Worked example: minimum direct gaps of crystals that contain oxygen

This table gives calculated values of minimum direct gaps for 8 crystals that contain oxygen. The calculations were done with WC in GPAW. A separate method, HSE06, was used to relax the crystal structures before these calculations were run. The mean atomic mass in the table is not a result of the calculations. It follows directly from the chemical formula.

| crystal | mean atomic mass (u) | minimum direct gap (eV) |
|---|---|---|
| ZnSnO3 (R3c) | 46.42 | 1.345 |
| TiSiO4 (P2_1) | 23.32 | 3.544 |
| SrCu2O2 (I4_1/amd) | 49.34 | 1.794 |
| ZrSiO4 (I4_1/amd) | 30.55 | 4.656 |
| CaPb2O5 (C2/c) | 66.81 | 0.515 |
| LuSiO (R-3m) | 73.02 | 0.988 |
| Cs2Rb2Br2O (I4/mmm) | 87.51 | 0.553 |
| ScAgO2 (P6_3/mmc) | 46.21 | 2.628 |

The largest minimum direct gap in this table is that of ZrSiO4, 4.656 eV, while the smallest is that of CaPb2O5, 0.515 eV. As a rule, crystals with a higher mean atomic mass have a smaller minimum direct gap, though there are exceptions. Compare SrCu2O2 with ZnSnO3. Although SrCu2O2 has the higher mean atomic mass of the two (49.34 u and 46.42 u), its minimum direct gap of 1.794 eV is larger than the 1.345 eV of ZnSnO3.